Calculations with PBE in Quantum ESPRESSO have given us the density of states near the Fermi level and work function of 10 films that contain nickel, which are set out in the table below. We took the crystal structures as relaxed earlier with PBEsol.

```
crystal          crystal structure                     film  DOS within 0.2 eV of the Fermi level (states/eV per atom)  work function (eV)
Fe3Ni(111)              Cu3Au type                    8.1 Å                                                        1.2               4.989
VNi2(001)                     Immm                   15.0 Å                                                        1.1               4.905
CoNiSi4(101)                P4/mmm                   12.3 Å                                                        0.3               4.890
NaNiSe2(001)                  C2/c                    4.9 Å                                                        0.7               4.877
Ni3Te4I2(10-10)                  –   10 Å, I at the surface                                                        0.5               4.770
ZnNiTe2(10-10)               P-3m1                   14.6 Å                                                        0.6               4.742
VNi3(100)                   I4/mmm                    8.7 Å                                                        1.1               4.720
FeCoNi(11-20)                 P3m1                    6.1 Å                                                        1.2               4.349
ZrNiSi2(100)                Pmn2_1                    7.7 Å                                                        0.3               4.019
Zr2HfNi3(010)                    –  15 Å, Hf at the surface                                                        0.8               3.886
```

The work function ranges from 3.886 eV for Zr2HfNi3(010) up to 4.989 eV for Fe3Ni(111). As far as this table shows, the work function and the density of states near the Fermi level vary independently of each other. The density of states near the Fermi level of VNi2(001) and of NaNiSe2(001) differs clearly (1.1 states/eV per atom and 0.7 states/eV per atom) even though their work function is nearly identical (4.905 eV and 4.877 eV).